Crystals that contain silicon: band gaps

The numbers below are calculated, not measured: band gaps for 11 crystals that contain silicon, obtained with B3LYP in the unnamed plane-wave code. The crystal structures were relaxed beforehand with r2SCAN, not with the method used for these values. Unlike the other columns, the mean atomic mass is simply worked out from the formula.

| crystal | mean atomic mass (u) | band gap (eV) |
|---|---|---|
| CdCu2SiTe3Se (Cm) | 91.2 | 1.512 |
| ZnAu2SiS4 (Pmn2_1) | 77.0 | 2.764 |
| CdCu2SiSeS3 (Cm) | 55.3 | 2.402 |
| ZnAg2SiS4 (Pmn2_1) | 54.7 | 2.872 |
| ZnCu2SiS4 (Pmn2_1) | 43.6 | 3.022 |
| Na2La2Si3O10 (I4/mmm) | 33.4 | 4.825 |
| Ca3SiO (Imma) | 32.9 | 0.989 |
| Si3SnO8 (C2/m) | 27.6 | 5.797 |
| SiGeO4 (P2) | 27.5 | 6.596 |
| Si3GeO8 (C2/m) | 23.7 | 6.414 |
| TiSi3O8 (P-4m2) | 21.7 | 6.276 |

There is a general tendency for the band gap to be smaller when the mean atomic mass is higher, but it is a tendency, not a strict rule. Compare ZnAu2SiS4 with Ca3SiO. Although ZnAu2SiS4 has the higher mean atomic mass, 77.0 u against 32.9 u, its band gap of 2.764 eV is larger than that of Ca3SiO, 0.989 eV. Another exception: SiGeO4 has a higher mean atomic mass than TiSi3O8 (27.5 u against 21.7 u), but its band gap is larger, 6.596 eV compared with 6.276 eV. In ZnCu2SiS4 3.022 eV, ZnAg2SiS4 2.872 eV, ZnAu2SiS4 2.764 eV, one element is replaced by heavier members of the same group, and each step gives a smaller value of the band gap.

Not every crystal in this list can necessarily be made. Calculations of this kind cannot show that, and some of the entries exist only on paper.